Calculations with PBEsol in VASP gave the Poisson's ratio, volume per atom and entropy at 298 K of 11 crystals that contain indium, which the table reports.

| crystal | structure | Poisson's ratio | volume per atom (Å³) | entropy at 298 K (J/(K·mol of atoms)) |
|---|---|---|---|---|
| AlIn2As3 | P-3m1 | 0.3548 | 21.126 | 42 |
| In2HgSe4 | I-4 | 0.2773 | 28.270 | 44 |
| Ga2InAs3 | I-4m2 | 0.2650 | 24.480 | 35 |
| LiInTe2 | I-42d | 0.3251 | 32.426 | 41 |
| Y3InC | Pm-3m | 0.1827 | 23.030 | 34 |
| LaIn | CsCl type | 0.3214 | 29.541 | 50 |
| Al3InN4 | Pm | 0.2756 | 11.611 | 13 |
| AlIn3Sb4 | P-43m | 0.2885 | 33.175 | 42 |
| InPd3 | I4/mmm | 0.3624 | 15.657 | 38 |
| Y2ScInN4 | P4mm | 0.2834 | 13.189 | 21 |
| InPt3 | Cu3Au type | 0.3502 | 15.917 | 41 |

Of all entries, LaIn has the highest entropy at 298 K (50 J/(K·mol of atoms)) and Al3InN4 the lowest entropy at 298 K (13 J/(K·mol of atoms)). The entropy at 298 K and the volume per atom tend to rise together: where the entropy at 298 K is higher, the volume per atom is mostly larger as well. The tendency does not hold for InPt3 compared with Ga2InAs3. Although the entropy at 298 K of InPt3 is higher, at 41 J/(K·mol of atoms) against 35 J/(K·mol of atoms), its volume per atom of 15.917 Å³ is smaller than the 24.480 Å³ of Ga2InAs3.